# Calculated effective hole mass, effective electron mass and minimum direct gap for crystals that contain cadmium

The table below lists the effective hole mass, effective electron mass and minimum direct gap of 16 crystals that contain cadmium, all calculated with PBEsol in VASP.

| crystal | hole mass (mₑ) | electron mass (mₑ) | minimum direct gap (eV) |
|---|---|---|---|
| Zn7CdO8 (Amm2) | 0.248 | 0.08 | 0.37 |
| Cd4Pb2Te3Se3 (P3m1) | 0.322 | 0.23 | 0.42 |
| Zn2Cd2TeSe3 (P3m1) | 0.191 | 0.07 | 0.45 |
| CdTe2 (Pa-3) | 0.281 | 0.22 | 0.47 |
| ZnCd3TeSe3 (P3m1) | 0.176 | 0.06 | 0.48 |
| Zn3Cd2HgS6 (P3m1) | 0.405 | 0.12 | 0.68 |
| MgZnCdO3 (Imm2) | 0.536 | 0.17 | 0.71 |
| BeCd3Se2S2 (P3m1) | 0.332 | 0.12 | 0.84 |
| CdSnO2 (P2_1/m) | 0.851 | 0.41 | 0.96 |
| GaCd2AgS4 (Pmn2_1) | 0.371 | 0.13 | 1.02 |
| Mg2Cd2Te3S (Pmm2) | 0.538 | 0.13 | 1.09 |
| Cd3PbS4 (R3m) | 0.901 | 0.26 | 1.41 |
| Mg2CdGe3O6 (Cm) | 1.566 | 0.50 | 1.43 |
| CdGePbS4 (I-4) | 0.910 | 1.14 | 2.29 |
| ZnCdC4S4N4 (I-4) | 4.000 | 2.48 | 3.70 |
| HfCdB2O6 (R-3) | 1.143 | 0.58 | 4.44 |

Of all entries, ZnCd3TeSe3 has the smallest effective electron mass and ZnCdC4S4N4 the largest, at 0.06 mₑ and 2.48 mₑ respectively. As a rule of thumb for this set, the larger the effective electron mass, the larger the effective hole mass, with some exceptions.

One exception is CdTe2. Its effective electron mass is larger than that of Zn3Cd2HgS6 (0.22 mₑ against 0.12 mₑ), yet its effective hole mass is smaller (0.281 mₑ against 0.405 mₑ). Cd4Pb2Te3Se3 and Mg2Cd2Te3S also go against the tendency: Cd4Pb2Te3Se3 has the larger effective electron mass of the two (0.23 mₑ against 0.13 mₑ), yet its effective hole mass is smaller (0.322 mₑ against 0.538 mₑ).